We calculated the volume per atom and density of 13 crystals that contain iron with PET-OMat-S, running the calculations in UPET. The table gathers the results. The mean atomic mass was not calculated in the usual sense. You can get it from the formula alone.

```
crystal      structure  volume per atom (Å³)  mean atomic mass (u)  density (g/cm³)
BaFe2S4         P6_322                 24.39                    54            3.669
FeSi       zinc blende                 17.18                    42            4.056
CrFeN2            P3m1                 10.06                    34            5.605
NbFeSn2O6         Amm2                 13.91                    48            5.757
FeAgO2            Cmcm                 12.85                    49            6.322
V2MnFe          P4/mmm                 11.83                    53            7.465
Fe7NiB4           Amm2                  9.01                    41            7.571
MnFe3            Fm-3m                 11.21                    56            8.236
Fe3Ni2            R-3m                 11.45                    57            8.266
MnFeAgGe         F-43m                 14.48                    73            8.350
Fe2NiCu         P4/mmm                 11.52                    58            8.428
Fe2CoCu         P4/mmm                 11.51                    59            8.449
Fe2NiPtB2         Fmm2                  9.88                    65           10.843
```

- As a rough rule, crystals with a higher density also tend to have a higher mean atomic mass.
- Not every pair follows this rule. Fe7NiB4 has a higher density than BaFe2S4 (7.571 g/cm³ against 3.669 g/cm³), yet its mean atomic mass is lower: 41 u against 54 u.
- The atoms of BaFe2S4 take up more room than those of Fe7NiB4, at 24.39 Å³ against 9.01 Å³. That is why BaFe2S4 is less dense, even though its atoms are heavier.